**Mean nearest-neighbour distance, shear modulus and bulk modulus of crystals that contain gallium**

This table gives mean nearest-neighbour distance, shear modulus and bulk modulus for 10 crystals that contain gallium. They were computed in the unnamed plane-wave code at the HSE06+D3(BJ) level.

| crystal | mean nearest-neighbour distance (Å) | shear modulus (GPa) | bulk modulus (GPa) |
|---|---|---|---|
| GaS (R3m) | 2.3159 | 26.41 | 41 |
| Ga4Se3S (Cm) | 2.3968 | 24.40 | 38 |
| Ga2SeS (Cm) | 2.3506 | 24.71 | 39 |
| Ga2S5 (C2/m) | 2.2575 | 19.07 | 27 |
| Ga2Se2S3 (C2/m) | 2.3437 | 18.92 | 28 |
| AlGa2InO6 (Cm) | 1.8645 | 55.46 | 83 |
| Ga4SeS3 (Cm) | 2.3333 | 25.63 | 40 |
| Ga2SeS4 (C2/m) | 2.2765 | 19.24 | 27 |
| GaInSeS2 (Cmc2_1) | 2.3412 | 24.33 | 45 |
| GaSe (R3m) | 2.4364 | 23.87 | 37 |

Within this table, the mean nearest-neighbour distance does not follow the shear modulus in any clear way.